### Calculated values of ionisation energy and band gap for films with (010) faces

For 12 films with (010) faces, the ionisation energy and band gap were calculated with r2SCAN using GPAW. The results are tabulated below.

```
crystal           crystal structure    film  ionisation energy (eV)  band gap (eV)
HfSiO4(010)                    Cmmm   9.8 Å                     7.0           1.70
Al2InSb3(010)                  Imm2  13.3 Å                     5.0           0.86
MgZn2Se3(010)                  Imm2   6.1 Å                     6.4           2.70
HfTiS4(010)                      Pc  18.6 Å                     6.2           0.88
GaIn3Sb2As2(010)                 Cm  11.0 Å                     4.9           0.78
Sn3Te2Se(010)                  C2/m  13.1 Å                     4.6           0.69
Si2N2O(010)                  Cmc2_1  11.1 Å                     6.8           3.75
InI(010)                       Cmcm  18.6 Å                     4.8           1.68
TiO2(010)                      Pbcn   5.6 Å                     7.7           3.12
ZnHg2Te3(010)                  Imm2  13.8 Å                     5.2           0.97
ZnCdSeS(010)                 Pmc2_1  14.1 Å                     5.9           1.86
Ba2TaBiO6(010)                 C2/m  12.2 Å                     5.3           2.84
```

- Across the table, the ionisation energy ranged from 4.6 eV for Sn3Te2Se(010) to 7.7 eV for TiO2(010).
- Crystals with a higher ionisation energy mostly had a larger band gap as well.
- HfSiO4(010) (ionisation energy 7.0 eV, band gap 1.70 eV) and Ba2TaBiO6(010) (ionisation energy 5.3 eV, band gap 2.84 eV) did not fit: the crystal with the higher ionisation energy had the smaller band gap.
- Averaged over the 4 crystals that contain oxygen, the ionisation energy was 6.7 eV, against 5.4 eV for the rest.